In this exercise we work with 7 films that contain niobium, whose work function, mean nearest-neighbour distance, surface energy and net spin moment per atom were computed at the PBEsol level in Quantum ESPRESSO.

```
crystal         crystal structure    film  work function (eV)  mean nearest-neighbour distance (Å)  surface energy (J/m²)  net moment per atom (μB)
Nb2CrCN2(001)                Immm  18.4 Å               3.512                               2.0895                    2.0                      0.37
NbVN2(100)                   Imm2   5.7 Å               4.096                               2.0073                    3.2                      0.23
TiNbO4(010)                  Pnc2   4.7 Å               4.402                               1.8387                    1.3                      0.00
NbCrO4(100)                 I-4m2   5.8 Å               4.428                               1.8862                    1.1                      0.46
NbMnP2(10-10)               P-3m1   8.5 Å               4.956                               2.3460                    1.8                      0.64
NbMnAs2(11-20)              P-3m1   5.1 Å               4.565                               2.4411                    1.6                      0.91
NbZn2Fe(110)               P4/mmm   5.8 Å               4.279                               2.5581                    2.0                      0.60
```

Reading down the column, NbMnAs2(11-20) has the largest net spin moment per atom, 0.91 μB, and TiNbO4(010) the smallest, 0.00 μB. Mean nearest-neighbour distance and net spin moment per atom tend to move together here, a larger mean nearest-neighbour distance mostly coming with a larger net spin moment per atom. Compare Nb2CrCN2(001) with NbCrO4(100). With 2.0895 Å against 1.8862 Å, Nb2CrCN2(001) has the larger mean nearest-neighbour distance, and still its net spin moment per atom is smaller: 0.37 μB against 0.46 μB.